Computed defect formation energy and density of states near the Fermi level of selected point defects in crystals that contain hafnium

Calculations were carried out with VASP 6.6.1 at the PBEsol level for 9 point defects in crystals that contain hafnium. The defect formation energy and density of states near the Fermi level obtained are listed below.

| crystal | crystal structure | defect | defect formation energy (eV) | DOS within 0.4 eV of the Fermi level (states/eV per atom) |
|---|---|---|---|---|
| ZrHf5C6 | C2/m | Hf vacancy (site 1 of 3), cell of 23 atoms | 9.953 | 0.33 |
| HfTaTe2S2 | – | Hf vacancy, sheet, cell of 35 atoms | 3.608 | 0.43 |
| Zr5HfN6 | P2/m | N vacancy (site 4 of 4), cell of 23 atoms | 3.465 | 0.33 |
| Hf2TiN3 | P-3m1 | N vacancy (next to 3 Hf and 3 Ti), cell of 23 atoms | 3.325 | 0.37 |
| Hf2CN | R-3m | C vacancy, cell of 27 atoms | 1.995 | 0.25 |
| HfZn2 | cubic Laves | Zn vacancy, cell of 23 atoms | 1.523 | 0.95 |
| Hf2NbN3 | Immm | Nb-on-Hf antisite, cell of 30 atoms | 1.427 | 0.32 |
| HfNi5 | F-43m | Hf-on-Ni antisite (16-fold site), cell of 24 atoms | 0.722 | 0.85 |
| Zr2HfNb3N6 | Amm2 | Hf-on-Nb antisite (site 1 of 3), cell of 24 atoms | -1.214 | 0.32 |

Among the crystals listed, the defect formation energy is highest for the Hf vacancy in ZrHf5C6, at 9.953 eV, and lowest for the Hf-on-Nb antisite in Zr2HfNb3N6, at -1.214 eV. No clear relation between the defect formation energy and the density of states near the Fermi level is apparent in this table.